**Calculated density and volume per atom: crystals of four elements**

The density and volume per atom in the following table are calculated values. They were obtained with PET-MAD-S 1.6 in UPET for 9 crystals of four elements. Unlike the other columns, the mean atomic mass comes straight from the formula and not from the calculations.

\begin{tabular}{lrrrr}
\hline
crystal & structure & density (g/cm³) & volume per atom (Å³) & mean atomic mass (u) \\
\hline
CdPb3Te3S & Pmm2 & 5.8 & 40.9 & 143.6 \\
WMo4As4P & Cm & 9.4 & 15.8 & 89.8 \\
Li2InSbSe4 & I-4m2 & 5.3 & 22.3 & 70.8 \\
NbMo2CN2 & Pm & 8.0 & 11.2 & 54.1 \\
YScIn2N4 & R-3m & 6.8 & 12.7 & 52.4 \\
Li2BiSbO6 & P4/m & 6.1 & 11.9 & 44.1 \\
ScGa2BN4 & P3m1 & 4.8 & 10.9 & 31.4 \\
Sc3Al2BN6 & P3m1 & 3.3 & 11.7 & 23.6 \\
LiCSN & P6\_3mc & 1.3 & 20.5 & 16.3 \\
\hline
\end{tabular}

On the whole, the mean atomic mass rises with the density: where the density is higher, the mean atomic mass is mostly higher too. Not every pair fits. Take NbMo2CN2 (density 8.0 g/cm³, mean atomic mass 54.1 u) and CdPb3Te3S (density 5.8 g/cm³, mean atomic mass 143.6 u): NbMo2CN2 has the higher density, yet its mean atomic mass is lower. Density is the mean atomic mass divided by the volume per atom. The atoms of CdPb3Te3S are heavier, but its volume per atom is 40.9 Å³, compared with 11.2 Å³ for NbMo2CN2. This larger volume outweighs the heavier mass, so CdPb3Te3S is the less dense of the two. Averaged over the 3 crystals that contain lithium, the density comes to 4.2 g/cm³. The other crystals average 6.3 g/cm³. The density ranges from 1.3 g/cm³ for LiCSN to 9.4 g/cm³ for WMo4As4P. The calculations say nothing about whether each of these crystals can be made. Some of them have so far existed only on paper.